**Crystals that contain strontium, calculated volume per atom and density**

Below are volume per atom and density of 18 crystals that contain strontium. We calculated them with VASP at the LAK level.

\begin{tabular}{lrrr}
\hline
crystal & structure & volume per atom (Å³) & density (g/cm³) \\
\hline
SrAl2Ge2 & P-3m1 & 23.752 & 4.0 \\
Sr2CdSi2O7 & P-42\_1m & 15.081 & 4.2 \\
Sr3SbN & Pm-3m & 28.694 & 4.6 \\
Sr3SeO2 & P-3m1 & 21.706 & 4.8 \\
SrTiO3 & P4mm & 12.257 & 5.0 \\
SrZrO3 & cubic perovskite & 14.559 & 5.2 \\
Sr2NbAlO6 & P4/mmm & 12.443 & 5.2 \\
Sr2CaPbO & P4/mmm & 26.987 & 5.4 \\
Sr2ZrFeO6 & Fm-3m & 12.550 & 5.5 \\
Sr2NbInO6 & P4/mmm & 14.254 & 5.6 \\
Sr2RuBiO6 & Fm-3m & 15.048 & 6.4 \\
Sr2CuWO6 & I4/m & 12.783 & 6.7 \\
Sr2TaGaO6 & Fm-3m & 12.598 & 6.9 \\
SrPbO3 & cubic perovskite & 15.645 & 7.3 \\
SrPbO3 & I4/mcm & 15.262 & 7.5 \\
SrPtGe3 & I4mm & 21.217 & 7.8 \\
SrHf2PbO6 & P-6m2 & 15.711 & 7.9 \\
SrAu2Si2 & I4/mmm & 20.465 & 8.7 \\
\hline
\end{tabular}

The density ranges from 4.0 g/cm³ for SrAl2Ge2 to 8.7 g/cm³ for SrAu2Si2. The table shows no clear link between volume per atom and density. We compute density from two numbers: the mean atomic mass and the volume per atom. Divide the first by the second. For mass in u and volume in Å³, the factor 1.6605 converts the result to g/cm³.